Using PBE calculations run in the unnamed plane-wave code, the distance to the site's neighbours, change in volume per atom and maximum gap near the Fermi level were determined for 9 lanthanum-doped crystals. The results are shown below.

| crystal | crystal structure | defect | mean distance to neighbours (Å) | change in volume (%) | max. gap near the Fermi level (eV) |
|---|---|---|---|---|---|
| Mg2Zn3O5 | R-3m | La-doped, cell of 40 atoms | 2.33 | 6.632 | 1.48 |
| HfO2 | P2_1/c | La-doped, cell of 24 atoms | 2.42 | 5.875 | 4.19 |
| MgZn3O4 | Cm | La-doped, cell of 32 atoms | 2.26 | 5.189 | 1.02 |
| Mg2ZnCdO4 | Cm | La-doped, cell of 32 atoms | 2.29 | 4.335 | 0.99 |
| Y2O3 | P-3m1 | La-doped, cell of 45 atoms | 2.49 | 1.209 | 4.13 |
| Sr2NiTeO6 | I4/m | La-doped, cell of 50 atoms | 2.62 | 0.662 | 0.32 |
| Ba2SrZr3O9 | P4/mmm | La-doped, cell of 30 atoms | 2.93 | -0.062 | 3.19 |
| BaSrIn2O5 | Cc | La-doped, cell of 36 atoms | 2.67 | -0.301 | 1.05 |
| BaSrHfTiO6 | F-43m | La-doped, cell of 40 atoms | 2.79 | -0.551 | 2.69 |

At 6.632 %, the change in volume per atom of La-doped Mg2Zn3O5 is largest among these crystals, and at -0.551 %, that of La-doped BaSrHfTiO6 is smallest. Sorting the crystals by change in volume per atom reveals a general tendency for the distance to the site's neighbours to be smaller where the change in volume per atom is larger. A counterexample is provided by La-doped Mg2Zn3O5, whose change in volume per atom of 6.632 % is larger than the 5.189 % of La-doped MgZn3O4, while its distance to the site's neighbours of 2.33 Å is larger than that of La-doped MgZn3O4, which is 2.26 Å. Another such case concerns La-doped HfO2 and La-doped Mg2ZnCdO4. Of the two, La-doped HfO2 has the larger change in volume per atom, 5.875 % as opposed to 4.335 %. Even so, its distance to the site's neighbours is larger, with 2.42 Å for La-doped HfO2 and 2.29 Å for La-doped Mg2ZnCdO4. Averaged over the 4 crystals that contain strontium, the change in volume per atom is -0.063 %, compared with 4.648 % for the others.